Degree of spin polarisation near the Fermi level, Fermi velocity and net spin moment per atom of selected crystals of three elements

The table lists the degree of spin polarisation near the Fermi level, Fermi velocity and net spin moment per atom of 15 crystals of three elements, calculated at the WC level with FLEUR. All calculations were performed on structures previously relaxed at the PBE level.

```json
[
  {"crystal": "MnFe2Co", "structure": "Pmmm", "degree of spin polarisation (%)": 56.32, "mean Fermi velocity (×10⁵ m/s)": 2.617, "net moment per atom (μB)": 2.004},
  {"crystal": "Sr2SmIn", "structure": "Heusler", "degree of spin polarisation (%)": 82.72, "mean Fermi velocity (×10⁵ m/s)": 0.691, "net moment per atom (μB)": 1.669},
  {"crystal": "CrCo2Si", "structure": "Heusler", "degree of spin polarisation (%)": 99.04, "mean Fermi velocity (×10⁵ m/s)": 1.940, "net moment per atom (μB)": 1.000},
  {"crystal": "CoPdPt", "structure": "P3m1", "degree of spin polarisation (%)": 65.18, "mean Fermi velocity (×10⁵ m/s)": 3.679, "net moment per atom (μB)": 0.865},
  {"crystal": "Mn2CoSi", "structure": "F-43m", "degree of spin polarisation (%)": 99.17, "mean Fermi velocity (×10⁵ m/s)": 1.345, "net moment per atom (μB)": 0.750},
  {"crystal": "CoBC", "structure": "P-6m2", "degree of spin polarisation (%)": 86.34, "mean Fermi velocity (×10⁵ m/s)": 1.902, "net moment per atom (μB)": 0.538},
  {"crystal": "TaCrC2", "structure": "P4/mmm", "degree of spin polarisation (%)": 44.97, "mean Fermi velocity (×10⁵ m/s)": 3.217, "net moment per atom (μB)": 0.515},
  {"crystal": "Ni2PdPt", "structure": "R-3m", "degree of spin polarisation (%)": 72.51, "mean Fermi velocity (×10⁵ m/s)": 2.847, "net moment per atom (μB)": 0.501},
  {"crystal": "MnCoO2", "structure": "R-3m", "degree of spin polarisation (%)": 100.00, "mean Fermi velocity (×10⁵ m/s)": 0.935, "net moment per atom (μB)": 0.500},
  {"crystal": "Hf2TiMo", "structure": "Heusler", "degree of spin polarisation (%)": 18.55, "mean Fermi velocity (×10⁵ m/s)": 3.541, "net moment per atom (μB)": 0.405},
  {"crystal": "NiPdPt2", "structure": "Pmmm", "degree of spin polarisation (%)": 34.47, "mean Fermi velocity (×10⁵ m/s)": 2.672, "net moment per atom (μB)": 0.399},
  {"crystal": "Ni2CuPt", "structure": "P-6m2", "degree of spin polarisation (%)": 68.00, "mean Fermi velocity (×10⁵ m/s)": 2.429, "net moment per atom (μB)": 0.331},
  {"crystal": "CoNiRu2", "structure": "Pmmm", "degree of spin polarisation (%)": 5.23, "mean Fermi velocity (×10⁵ m/s)": 3.370, "net moment per atom (μB)": 0.326},
  {"crystal": "GaCoW2", "structure": "Heusler", "degree of spin polarisation (%)": 47.92, "mean Fermi velocity (×10⁵ m/s)": 3.402, "net moment per atom (μB)": 0.291},
  {"crystal": "CoNiO2", "structure": "R-3m", "degree of spin polarisation (%)": 99.61, "mean Fermi velocity (×10⁵ m/s)": 1.307, "net moment per atom (μB)": 0.250}
]
```

The Fermi velocity generally runs counter to the degree of spin polarisation near the Fermi level, being lower in crystals whose degree of spin polarisation near the Fermi level is higher. This tendency is not without exceptions. Although CoPdPt has the higher degree of spin polarisation near the Fermi level (65.18 % against 34.47 % for NiPdPt2), its Fermi velocity of 3.679 ×10⁵ m/s is higher than that of NiPdPt2, 2.672 ×10⁵ m/s. Among the crystals considered, CoPdPt has the highest Fermi velocity (3.679 ×10⁵ m/s), while Sr2SmIn has the lowest (0.691 ×10⁵ m/s).